## Computed elastic constant C12, transverse speed of sound and longitudinal speed of sound for a set of crystals of two elements

The table below summarises the elastic constant C12, transverse speed of sound and longitudinal speed of sound of 8 crystals of two elements. All values were obtained from PET-OMat-S calculations performed in UPET.

\begin{tabular}{lrrr}
\hline
crystal & C12 (GPa) & transverse speed of sound (km/s) & longitudinal speed of sound (km/s) \\
\hline
SnS (rock salt) & 15.08 & 2.2 & 4.13 \\
PbBi (rock salt) & 17.64 & 1.2 & 2.51 \\
Mg3Bi (Cu3Au type) & 28.03 & 1.3 & 3.12 \\
ScS (NiAs type) & 38.20 & 3.7 & 6.64 \\
ZnCo (NiAs type) & 128.06 & 2.4 & 4.90 \\
WB2 (P6/mmm) & 132.00 & 3.0 & 5.72 \\
AgMo3 (Pm-3n) & 143.84 & 2.0 & 5.08 \\
NbAs (I4\_1md) & 153.19 & 3.3 & 5.95 \\
\hline
\end{tabular}

The elastic constant C12 is highest for NbAs, at 153.19 GPa, and lowest for SnS, at 15.08 GPa. On the whole, the data show a positive tendency, with a higher elastic constant C12 mostly found alongside a higher longitudinal speed of sound. Comparing ScS with AgMo3 illustrates a departure from the trend. With a longitudinal speed of sound of 6.64 km/s against 5.08 km/s, ScS might be expected to follow the pattern, yet its elastic constant C12 of 38.20 GPa is lower than the 143.84 GPa found for AgMo3.